Set: 11 crystals of space group Pma2. Quantities: band gap, formation energy and density. Source: rev-vdW-DF2 calculations in VASP 6.6.1.

```
crystal  band gap (eV)  formation energy (eV/atom)  density (g/cm³)
GeSnSe2          0.433                     -0.3407              5.6
InAuO            0.000                     -0.3509              8.9
Au2TeO3          0.733                     -0.4159              9.3
InAgO            0.000                     -0.4378              6.9
GeSnS2           0.628                     -0.4491              4.5
Ag2TeO3          1.298                     -0.6120              7.3
In2TeO3          0.000                     -0.9525              5.3
GeSnO2           1.830                     -1.3257              5.6
SnPbO2           1.537                     -1.3388              7.9
Na2TeO3          2.453                     -1.5741              3.9
BaSnO2           1.746                     -2.1305              6.1
```

The formation energy spans from -2.1305 eV/atom for BaSnO2 to -0.3407 eV/atom for GeSnSe2. A higher formation energy usually goes with a smaller band gap in this table. Not all pairs follow the trend. Au2TeO3 has a higher formation energy than In2TeO3 (-0.4159 eV/atom vs. -0.9525 eV/atom). Its band gap is larger, though: 0.733 eV vs. 0.000 eV.